This report covers 6 point defects in crystals that contain oxygen. For each of them I calculated the distance to the site's neighbours, gap between filled and empty levels and change in volume per atom with r2SCAN in the unnamed code, and the table gives the values.

| crystal | crystal structure | defect | mean distance to neighbours (Å) | gap between filled and empty levels (eV) | change in volume (%) |
|---|---|---|---|---|---|
| Ca3SiO | Imma | 12.5% S | 2.59 | 0.520 | 4.447 |
| LaBi2IO4 | P4/mmm | Mg-doped, cell of 32 atoms | 2.08 | 0.000 | 1.952 |
| LiTaO3 | R3c | Pb-doped, cell of 40 atoms | 2.14 | 0.000 | 1.695 |
| Si2N2O | Cmc2_1 | Co-doped, cell of 40 atoms | 1.83 | 0.897 | 1.481 |
| ScNbO4 | P2/c | 12.5% V | 1.92 | 2.970 | −1.053 |
| Y2Si2O7 | C2/m | In-doped, cell of 44 atoms | 2.19 | 4.960 | −1.128 |

On the whole, a smaller change in volume per atom is mostly found in the crystals whose gap between filled and empty levels is larger. The trend fails for Ca3SiO with 12.5% S and Pb-doped LiTaO3. Ca3SiO with 12.5% S leads in gap between filled and empty levels, 0.520 eV to 0.000 eV, and yet its change in volume per atom of 4.447 % is larger than the 1.695 % of Pb-doped LiTaO3.